Listed below are 13 films with (11-20) faces, each with its band gap and electron affinity as calculated with PBE in CP2K 2026.2. Structural relaxation preceded these calculations and was done with PBEsol.

```
crystal,crystal structure,film,band gap (eV),electron affinity (eV)
In3Sb2As(11-20),P3m1,6.8 Å,0.3,4.435
SiGe2C(11-20),P3m1,7.0 Å,0.3,4.363
Si3Ge2C(11-20),P3m1,3.6 Å,0.5,4.336
Ge2TeSe(11-20),R3m,8.1 Å,0.6,4.174
Si2Ge5C(11-20),P3m1,3.8 Å,0.6,4.093
Al2PN(11-20),R3m,6.9 Å,1.4,4.008
ZnCdAsI(11-20),R3m,8.9 Å,1.4,3.801
SnPb4Se5(11-20),R-3m,8.6 Å,0.8,3.735
Lu2BiP(11-20),R-3m,4.0 Å,0.7,3.672
SrZnCdAs2(11-20),P3m1,8.6 Å,0.6,3.312
ScAlO3(11-20),R3c,7.6 Å,3.7,2.961
AlN(11-20),P6_3/mmc,16.5 Å,2.1,2.494
ScAlMgO4(11-20),R3m,4.9 Å,3.4,1.931
```

At the top of the range in electron affinity stands In3Sb2As(11-20) with 4.435 eV, while ScAlMgO4(11-20), with 1.931 eV, sits at the bottom. Crystals with a larger electron affinity mostly have a smaller band gap. Against this tendency, Al2PN(11-20) has a larger electron affinity than SrZnCdAs2(11-20) (4.008 eV against 3.312 eV) but a larger band gap (1.4 eV against 0.6 eV). Averaged over the 4 crystals that contain aluminium, the electron affinity comes to 2.849 eV, while the others average 3.991 eV.